The table below lists the minimum direct gaps of 9 crystals of four elements, calculated with PBEsol in Quantum ESPRESSO 7.5. The mean atomic mass in the table is not a result of the calculations but follows directly from the formula.

```
crystal     structure  minimum direct gap (eV)  mean atomic mass (u)
Li8SiGeO8        Amm2                     4.58                  15.8
YAlIn2N4         C2/m                     1.40                  50.2
Y2GaBN4          P3m1                     1.26                  39.3
Cs2KAlI6        Fm-3m                     1.79                 109.3
ScTa2AlO8          P2                     3.82                  46.8
Zn6WTeN8           Pm                     1.42                  51.0
Ga4InSb2P3         Cm                     0.31                  73.0
Cs2LiScCl6       R-3m                     3.84                  53.0
Y3Sc2InN6          Pm                     0.51                  46.3
```

The smallest minimum direct gap is obtained for Ga4InSb2P3 (0.31 eV) and the largest minimum direct gap for Li8SiGeO8 (4.58 eV). No consistent tendency linking mean atomic mass to minimum direct gap can be made out from these data. The mean minimum direct gap is 0.74 eV for the 3 crystals that contain indium and 2.79 eV for all others in the table. ScTa2AlO8 and Y3Sc2InN6 have almost the same mean atomic mass (46.8 u and 46.3 u), but clearly differ in minimum direct gap (3.82 eV and 0.51 eV).